The following table gives calculated volume per atom, density and band gap for 14 crystals that contain sulfur. The calculations used PBE as implemented in VASP.

\begin{tabular}{lrrr}
\hline
crystal & volume per atom (Å³) & density (g/cm³) & band gap (eV) \\
\hline
Zr3TiS2O6 (Pm) & 14.689 & 4.54 & 1.59 \\
Bi4TeSO4 (P4/mmm) & 19.562 & 8.99 & 0.00 \\
Na5AuSO2 (P4/mmm) & 20.059 & 3.46 & 1.97 \\
GaIn2S3 (Immm) & 21.898 & 5.00 & 0.00 \\
Zn4TeSe2S (Pmm2) & 24.050 & 5.00 & 0.84 \\
Mg3ZnSe2S2 (Cm) & 24.150 & 3.10 & 2.25 \\
GePb2S3 (P-3m1) & 24.565 & 6.57 & 0.26 \\
KInS2 (R-3m) & 24.671 & 3.67 & 1.83 \\
MgCd3SeS3 (R3m) & 26.185 & 4.25 & 0.97 \\
Hg3Pb3Se4S2 (P4mm) & 26.534 & 8.36 & 0.00 \\
ZnCd3Se3S (Pm) & 27.173 & 5.13 & 0.66 \\
Mn4Te2SeS (R3m) & 27.828 & 4.37 & 0.00 \\
Au2SnS3 (Cc) & 33.042 & 5.10 & 1.23 \\
Bi2TeS2 (I4\_1md) & 36.370 & 5.57 & 1.38 \\
\hline
\end{tabular}

Among the crystals listed, Bi4TeSO4 has the highest density, at 8.99 g/cm³, and Mg3ZnSe2S2 the lowest density, at 3.10 g/cm³. On the whole, the band gap falls as the density rises, though the trend admits exceptions. Take Bi2TeS2 and Mn4Te2SeS. The density of Bi2TeS2 is higher, 5.57 g/cm³ against 4.37 g/cm³, but its band gap, 1.38 eV, is larger than that of Mn4Te2SeS, 0.00 eV. GaIn2S3 and Au2SnS3 have nearly the same density (5.00 g/cm³ and 5.10 g/cm³) but clearly different values of the band gap, at 0.00 eV and 1.23 eV.